The table below gives the shear modulus, elastic constant C33 and lattice parameter a of 13 crystals of space group R3c that contain oxygen, calculated with SevenNet-l3i5 in SevenNet.

| crystal | shear modulus (GPa) | C33 (GPa) | a (Å) |
|---|---|---|---|
| ZnSiO3 | 123.8 | 333.45 | 4.9102 |
| ScAlO3 | 96.0 | 254.57 | 5.1059 |
| AlInO3 | 91.9 | 238.78 | 5.1992 |
| TiAlO3 | 79.8 | 296.66 | 5.0199 |
| HfZnO3 | 72.5 | 205.07 | 5.3427 |
| LiTaO3 | 71.5 | 236.19 | 5.2088 |
| HfMnO3 | 69.5 | 220.14 | 5.4413 |
| ScInO3 | 64.5 | 211.07 | 5.4675 |
| GdGaO3 | 62.5 | 140.24 | 5.5028 |
| InFeO3 | 60.9 | 205.68 | 5.3666 |
| PbGeO3 | 60.0 | 256.57 | 5.5116 |
| ZrZnO3 | 58.4 | 193.28 | 5.3821 |
| RuBiO3 | 39.7 | 124.88 | 5.7657 |

The largest lattice parameter a in the table belongs to RuBiO3, at 5.7657 Å, and the smallest to ZnSiO3, at 4.9102 Å. In most cases, a crystal whose shear modulus is higher has a smaller lattice parameter a. Compare GdGaO3 with ZrZnO3: the shear modulus is 62.5 GPa for GdGaO3 and 58.4 GPa for ZrZnO3, so GdGaO3 has the higher shear modulus. Its lattice parameter a, however, is larger, 5.5028 Å against 5.3821 Å. HfMnO3 and InFeO3 also run against the tendency: HfMnO3 has the higher shear modulus (69.5 GPa against 60.9 GPa), yet its lattice parameter a is larger (5.4413 Å against 5.3666 Å).